## Crystals that contain silicon: bulk modulus, static permittivity and electronic permittivity

We ran r2SCAN calculations in the unnamed plane-wave code for 9 crystals that contain silicon. The table shows the resulting bulk modulus, static permittivity and electronic permittivity.

| crystal | bulk modulus (GPa) | static relative permittivity | electronic relative permittivity |
|---|---|---|---|
| SiO2 (I-42d) | 25 | 4 | 2.15 |
| SiO2 (P3_121) | 38 | 4 | 2.38 |
| Mg4SiSnO8 (F-43m) | 166 | 9 | 3.16 |
| Mg2SiGeO6 (R3) | 199 | 10 | 3.20 |
| Si3GeO8 (C2/m) | 296 | 11 | 3.43 |
| SiGeN2O (P2_1) | 103 | 6 | 3.48 |
| Mg2SiSnN4 (I-4) | 158 | 9 | 4.81 |
| SiSnC2 (P3m1) | 173 | 11 | 7.76 |
| TiSiC2 (P3m1) | 192 | 18 | 11.28 |

Crystals with a higher bulk modulus mostly have a higher static permittivity as well. Compare Mg2SiGeO6 and SiSnC2. Mg2SiGeO6 has a higher bulk modulus (199 GPa, against 173 GPa for SiSnC2), but a lower static permittivity (10, against 11). In bulk modulus, SiO2 (I-42d) sits at the bottom with 25 GPa. Si3GeO8 sits at the top with 296 GPa. The mean bulk modulus is 199 GPa for the 3 crystals that contain germanium and 125 GPa for the rest.